We calculated the density and volume per atom of 9 crystals of space group C2/m with PBEsol in GPAW, and the results are listed below. Keep in mind that the mean atomic mass column is taken from the formula, not from the calculations.

```
crystal,mean atomic mass (u),density (g/cm³),volume per atom (Å³)
Pb5TeSe4,148,8.409,29.22
GaPb,138,9.582,24.00
In2Cu,98,8.173,19.86
KScGa8,64,5.400,19.74
NaHfGa8,76,6.688,18.85
Li9Al4,13,1.316,16.54
TiSiGe,50,5.542,14.84
Sc2InN3,41,5.888,11.60
Ta4MoC5,88,13.498,10.82
```

- Of all the crystals in the table, Pb5TeSe4 has the largest volume per atom at 29.22 Å³, while Ta4MoC5 has the smallest volume per atom at 10.82 Å³.
- On the whole, crystals with a larger volume per atom also have a higher mean atomic mass, though not every pair follows this.
- Not all crystals follow this pattern. The volume per atom is larger for Li9Al4 (16.54 Å³) than for Ta4MoC5 (10.82 Å³), whereas the mean atomic mass of Li9Al4 (13 u) is lower than that of Ta4MoC5 (88 u).